**Computed values: band gaps of crystals of space group P3m1**

In this example, PySCF 2.15.1 and HSE06 were used to calculate the band gaps for 10 crystals of space group P3m1, and the results are collected in the table below. One detail to keep in mind is that the crystal structures were relaxed with PBEsol before these calculations were made. Unlike the other columns, the mean atomic mass comes from the formula alone, not from the calculations.

| crystal | mean atomic mass (u) | band gap (eV) |
|---|---|---|
| HgPbSe2 | 141.4 | 0.791 |
| Al2InBi3 | 132.6 | 0.000 |
| InAlSb2 | 96.3 | 1.020 |
| In4SbAs2P | 95.2 | 0.000 |
| Al2InSb3 | 89.0 | 1.360 |
| Ge3Sn | 84.1 | 0.000 |
| Al2InAs3 | 65.6 | 1.597 |
| Al2InP3 | 43.6 | 2.003 |
| Al2InN3 | 35.1 | 2.334 |
| Al4AsP3 | 34.5 | 2.462 |

A clear trend appears in Al2InN3 2.334 eV, Al2InP3 2.003 eV, Al2InAs3 1.597 eV, Al2InSb3 1.360 eV, Al2InBi3 0.000 eV. Going down the group for the one element that changes, the band gap goes down at every step. One trend stands out: when the band gap is larger, the mean atomic mass is in most cases lower. Looking closely, InAlSb2 and Ge3Sn do not fit the pattern. The band gap is 1.020 eV for InAlSb2 and 0.000 eV for Ge3Sn, while the mean atomic mass is 96.3 u for InAlSb2 and 84.1 u for Ge3Sn, so the mean atomic mass of InAlSb2 is higher. On average, the band gap is 1.539 eV for the 7 crystals that contain aluminium and 0.264 eV for the remaining ones.